**Table of calculated density, mean nearest-neighbour distance and density of states near the Fermi level: crystals that contain silver**

Calculations with PBE in VASP 6.6.1 were carried out for 9 crystals that contain silver. The resulting density, mean nearest-neighbour distance and density of states near the Fermi level are summarized in the table.

| crystal | structure | density (g/cm³) | mean nearest-neighbour distance (Å) | DOS within 0.2 eV of the Fermi level (states/eV per atom) |
|---|---|---|---|---|
| Cd2AgAuBi2 | R3m | 9.9 | 2.952 | 0.37 |
| TiAg3 | P4/mmm | 8.8 | 2.877 | 0.85 |
| Ta2Ag2P3Cl3 | Amm2 | 6.5 | 2.519 | 0.49 |
| AlAgSeO | R3m | 4.9 | 2.331 | 0.29 |
| AlAgTe2 | P-42_1m | 6.2 | 2.802 | 0.11 |
| SrAg4Bi2 | R-3m | 8.8 | 3.009 | 0.17 |
| Cu5AgSn2 | Amm2 | 8.9 | 2.681 | 0.27 |
| In4AgPt | P4/mmm | 8.6 | 2.850 | 0.40 |
| Ag4PbSb2 | R-3m | 8.9 | 2.935 | 0.23 |

The largest mean nearest-neighbour distance in the table is found for SrAg4Bi2 (3.009 Å), and the smallest mean nearest-neighbour distance for AlAgSeO (2.331 Å). A broad positive relation between density and mean nearest-neighbour distance is seen: the crystals with a higher density mostly show a larger mean nearest-neighbour distance. The tendency does not hold for Cu5AgSn2 and TiAg3. With a density of 8.9 g/cm³, Cu5AgSn2 exceeds TiAg3 (8.8 g/cm³), but its mean nearest-neighbour distance, 2.681 Å, is smaller than that of TiAg3, 2.877 Å.

As is common for PBE, the calculated volumes are expected to be slightly too large and the densities slightly too small.